# Minimum direct gap, formation energy and volume per atom of crystals that contain fluorine

This table holds minimum direct gap, formation energy and volume per atom for 9 crystals that contain fluorine. The values come from r2SCAN calculations in VASP 6.6.1.

<table>
<tr><th>crystal</th><th>structure</th><th>minimum direct gap (eV)</th><th>formation energy (eV/atom)</th><th>volume per atom (Å³)</th></tr>
<tr><td>BaCdF4</td><td>R-3m</td><td>5.02</td><td>-3.25</td><td>16.47</td></tr>
<tr><td>PbF2</td><td>P4_12_12</td><td>4.80</td><td>-2.53</td><td>17.64</td></tr>
<tr><td>CsGeF3</td><td>R3c</td><td>4.73</td><td>-2.64</td><td>21.46</td></tr>
<tr><td>BiOF</td><td>R-3m</td><td>3.64</td><td>-1.95</td><td>15.45</td></tr>
<tr><td>NaMoO3F</td><td>P2_1/m</td><td>3.63</td><td>-2.43</td><td>13.38</td></tr>
<tr><td>Pb2OF2</td><td>P4_2/nmc</td><td>3.40</td><td>-2.14</td><td>18.78</td></tr>
<tr><td>K2PtF4</td><td>P4/mmm</td><td>2.12</td><td>-2.32</td><td>18.19</td></tr>
<tr><td>CaCdBiF</td><td>P4/nmm</td><td>0.75</td><td>-1.78</td><td>22.81</td></tr>
<tr><td>Ca2PF</td><td>P-3m1</td><td>0.72</td><td>-2.04</td><td>22.55</td></tr>
</table>

Where the formation energy is higher, the minimum direct gap is mostly smaller. One exception: BiOF has a higher formation energy than K2PtF4 (-1.95 eV/atom against -2.32 eV/atom), while its minimum direct gap is larger (3.64 eV against 2.12 eV). BaCdF4 has the largest minimum direct gap in the table (5.02 eV), and Ca2PF has the smallest (0.72 eV).